We calculated the elastic constant C13 and volume per atom of 9 crystals of space group P6_3/mmc with MACE-MPA-0 in MACE 0.3.16. The table reports the results.

```
crystal    C13 (GPa)  volume per atom (Å³)
V3AlC2           158                 10.94
Ru3Ge            212                 14.06
CoIrGe           187                 13.09
Zn2AlInO5        112                 11.87
MgCu2Si           39                 14.36
W2GeC            189                 13.00
VHI                9                 23.58
Zr4AlC3          103                 15.27
RbGaTe2           15                 32.81
```

Among these crystals, RbGaTe2 reaches the largest volume per atom. The crystal with the smallest volume per atom is V3AlC2. On the whole, the crystals with the larger volume per atom are those with the lower elastic constant C13. Ru3Ge and V3AlC2 form an exception. The volume per atom of Ru3Ge (14.06 Å³) is larger than that of V3AlC2 (10.94 Å³). Even so, the elastic constant C13 of Ru3Ge (212 GPa) is higher than that of V3AlC2 (158 GPa).